Calculated maximum atomic spin moment, formation energy, volume per atom and density of crystals of space group R-3m

This table holds calculated maximum atomic spin moment, formation energy, volume per atom and density for 7 crystals of space group R-3m. The calculations used PBE as implemented in VASP.

```
crystal,max. spin moment of an atom (μB),formation energy (eV/atom),volume per atom (Å³),density (g/cm³)
FeNi6Pt,2.919,-0.0685,11.7,10.717
Fe4Pd3,2.844,0.0385,13.8,9.360
GaFe3Bi,2.207,0.1101,15.5,9.584
Fe3Ru3S8,1.996,-0.2968,16.2,5.340
MnW,1.685,0.3588,14.2,13.944
FeAg2O2,1.278,-0.6365,12.5,8.088
Ni3Pt,0.715,0.0211,12.4,12.412
```

Where the formation energy is higher, the density is usually higher too. Fe4Pd3 has a higher formation energy than FeNi6Pt (0.0385 eV/atom against -0.0685 eV/atom). Its density is nevertheless lower: 9.360 g/cm³ against 10.717 g/cm³. GaFe3Bi and Ni3Pt also go against the tendency. The formation energy of GaFe3Bi is higher (0.1101 eV/atom vs. 0.0211 eV/atom), but its density (9.584 g/cm³) is lower than that of Ni3Pt (12.412 g/cm³). For MnW the formation energy is 0.3588 eV/atom, the highest formation energy listed. For FeAg2O2 it is -0.6365 eV/atom, the lowest formation energy listed.